Mean nearest-neighbour distance and lattice parameter b for crystals of space group P2_1/m: calculated values

Below, the mean nearest-neighbour distance and lattice parameter b are listed for 13 crystals of space group P2_1/m. These values were obtained from calculations with LDA in GPAW 26.7.0.

| crystal | mean nearest-neighbour distance (Å) | b (Å) |
|---|---|---|
| Ni2SiGe | 2.2689 | 3.39 |
| ZrS3 | 2.3263 | 3.57 |
| GeSn2N4 | 1.9095 | 3.28 |
| ZrTiSi2 | 2.5117 | 3.67 |
| TiTaSi4 | 2.4830 | 3.55 |
| K4I2BrCl | 3.1816 | 4.59 |
| HfS3 | 2.3243 | 3.54 |
| Ge2SiN4 | 1.7715 | 3.01 |
| Si2GeN4 | 1.7423 | 2.96 |
| HfSnO4 | 2.0343 | 3.42 |
| HfSeS | 2.5459 | 3.62 |
| Hf2GeN4 | 1.9332 | 3.33 |
| HfGeO4 | 1.8570 | 3.58 |

Where the mean nearest-neighbour distance is larger, the lattice parameter b is mostly larger too. This does not hold for Ni2SiGe and HfGeO4. The mean nearest-neighbour distance of Ni2SiGe is larger (2.2689 Å against 1.8570 Å), but its lattice parameter b is smaller, at 3.39 Å against 3.58 Å.